**Point defects in crystals that contain ruthenium and their distance to the site's neighbours, density of states near the Fermi level and change in volume per atom**

PBEsol calculations performed in VASP provide the distance to the site's neighbours, density of states near the Fermi level and change in volume per atom of the 13 point defects in crystals that contain ruthenium collected here.

```
crystal,crystal structure,defect,mean distance to neighbours (Å),DOS within 0.4 eV of the Fermi level (states/eV per atom),change in volume (%)
Ti3CoCuRu,P4mm,"W-doped, cell of 24 atoms",2.7897,0.96,0.1
VFeRu2,Heusler,25% Ta,2.6228,0.92,2.7
Fe2PtRu,P4/mmm,"Ag-doped, cell of 32 atoms",2.6850,1.01,1.0
IrRu3,P-3m1,12.5% Fe,2.6767,0.86,-0.6
Al2CuRu,Cmme,"Pt-doped, cell of 32 atoms",2.6965,0.48,0.9
Al3Cu4Ru3,Pm,12.5% Pd,2.6585,0.60,1.5
Ti5Al10Ru,P4mm,10% Hf,2.8380,0.53,1.1
Al4CuRu,P4/mmm,12.5% Zn,2.7545,0.36,-0.5
PtRhRu2,Pmm2,12.5% Au,2.7579,1.27,1.7
RuB2,Pmmn,"Fe-doped, cell of 24 atoms",2.1182,0.28,-1.7
GaRu,P4/mmm,"6.25% In, −1.5% biaxial strain in the (001) plane",2.6579,0.83,1.0
RuSi,CsCl type,12.5% Pd,2.5578,0.36,1.5
PtRu5,Pmmn,5% Ni,2.6610,0.99,-0.7
```

No clear relation between density of states near the Fermi level and change in volume per atom is apparent in this table. Among these crystals, VFeRu2 with 25% Ta has the largest change in volume per atom (2.7 %) and Fe-doped RuB2 the smallest change in volume per atom (-1.7 %).